Let us work through a set of 13 crystals with the cubic perovskite structure. Their mean nearest-neighbour distance, elastic constant C11, Debye temperature and formation energy were calculated with VASP at the LDA level and are listed below.

```json
[
  {"crystal": "SrTiO3", "mean nearest-neighbour distance (Å)": 2.091, "C11 (GPa)": 382.1, "elastic Debye temperature (K)": 711.1, "formation energy (eV/atom)": -3.59},
  {"crystal": "NaMoO3", "mean nearest-neighbour distance (Å)": 2.077, "C11 (GPa)": 483.1, "elastic Debye temperature (K)": 690.4, "formation energy (eV/atom)": -2.41},
  {"crystal": "TiGeO3", "mean nearest-neighbour distance (Å)": 2.063, "C11 (GPa)": 373.2, "elastic Debye temperature (K)": 641.7, "formation energy (eV/atom)": -2.36},
  {"crystal": "BaTiO3", "mean nearest-neighbour distance (Å)": 2.133, "C11 (GPa)": 348.6, "elastic Debye temperature (K)": 635.2, "formation energy (eV/atom)": -3.53},
  {"crystal": "TiSnO3", "mean nearest-neighbour distance (Å)": 2.096, "C11 (GPa)": 348.7, "elastic Debye temperature (K)": 587.0, "formation energy (eV/atom)": -2.59},
  {"crystal": "SrZrO3", "mean nearest-neighbour distance (Å)": 2.221, "C11 (GPa)": 371.7, "elastic Debye temperature (K)": 586.8, "formation energy (eV/atom)": -3.66},
  {"crystal": "PbTiO3", "mean nearest-neighbour distance (Å)": 2.106, "C11 (GPa)": 347.4, "elastic Debye temperature (K)": 511.4, "formation energy (eV/atom)": -2.67},
  {"crystal": "ZrSnO3", "mean nearest-neighbour distance (Å)": 2.221, "C11 (GPa)": 354.7, "elastic Debye temperature (K)": 498.4, "formation energy (eV/atom)": -2.67},
  {"crystal": "PbZrO3", "mean nearest-neighbour distance (Å)": 2.227, "C11 (GPa)": 356.5, "elastic Debye temperature (K)": 445.6, "formation energy (eV/atom)": -2.78},
  {"crystal": "NaMoS3", "mean nearest-neighbour distance (Å)": 2.523, "C11 (GPa)": 159.7, "elastic Debye temperature (K)": 369.5, "formation energy (eV/atom)": -0.59},
  {"crystal": "TiBiO3", "mean nearest-neighbour distance (Å)": 2.107, "C11 (GPa)": 338.8, "elastic Debye temperature (K)": 351.9, "formation energy (eV/atom)": -2.38},
  {"crystal": "SrGeS3", "mean nearest-neighbour distance (Å)": 2.558, "C11 (GPa)": 140.9, "elastic Debye temperature (K)": 343.6, "formation energy (eV/atom)": -0.92},
  {"crystal": "NaMoSe3", "mean nearest-neighbour distance (Å)": 2.657, "C11 (GPa)": 129.8, "elastic Debye temperature (K)": 253.3, "formation energy (eV/atom)": -0.25}
]
```

Comparing the columns, crystals with a higher Debye temperature mostly have a higher elastic constant C11 as well. An exception appears with BaTiO3 and PbZrO3. Although BaTiO3 has the higher Debye temperature (635.2 K against 445.6 K), its elastic constant C11 of 348.6 GPa is lower than the 356.5 GPa of PbZrO3. A simple case is NaMoO3 483.1 GPa, NaMoS3 159.7 GPa, NaMoSe3 129.8 GPa. Moving down the group, the elastic constant C11 decreases at every step. The 10 crystals that contain oxygen have a mean elastic constant C11 of 370.5 GPa. For the others, the mean is 143.5 GPa.